### Bulk modulus, Young's modulus, longitudinal speed of sound and density of states near the Fermi level of crystals of space group P4/mmm

For 13 crystals of space group P4/mmm, the bulk modulus, Young's modulus, longitudinal speed of sound and density of states near the Fermi level below were computed with PBEsol using VASP 6.6.1.

| crystal | bulk modulus (GPa) | Young's modulus (GPa) | longitudinal speed of sound (km/s) | DOS within 0.2 eV of the Fermi level (states/eV per atom) |
|---|---|---|---|---|
| CrIr | 338.2 | 491 | 6.13 | 0.93 |
| TiRu6W | 303.2 | 377 | 6.30 | 1.17 |
| TiNbRu6 | 286.3 | 339 | 6.45 | 1.21 |
| TaAl2Ru3 | 237.8 | 317 | 6.16 | 0.36 |
| TaCu2Ir | 226.0 | 160 | 4.48 | 0.91 |
| VPd | 222.1 | 278 | 6.17 | 0.93 |
| WSiGe | 217.1 | 408 | 6.33 | 0.19 |
| AlCuRh2 | 217.0 | 234 | 5.91 | 0.99 |
| Fe6CoPt | 216.0 | 238 | 5.69 | 0.64 |
| MgZr2P3Cl | 95.5 | 129 | 6.41 | 0.31 |
| MgZr2As3Cl | 86.2 | 114 | 5.32 | 0.32 |
| MnSn2 | 60.8 | 65 | 3.54 | 0.70 |
| MgCd | 50.0 | 33 | 3.45 | 0.33 |

The bulk modulus mostly rises with the Young's modulus: a higher Young's modulus tends to come with a higher bulk modulus. The trend fails for WSiGe against TaAl2Ru3. With the higher Young's modulus (408 GPa against 317 GPa), WSiGe has the lower bulk modulus (217.1 GPa against 237.8 GPa).

The bulk modulus is highest for CrIr, at 338.2 GPa, and lowest for MgCd, at 50.0 GPa. Mean bulk modulus: 77.2 GPa for the 3 crystals that contain magnesium, 232.4 GPa for the rest.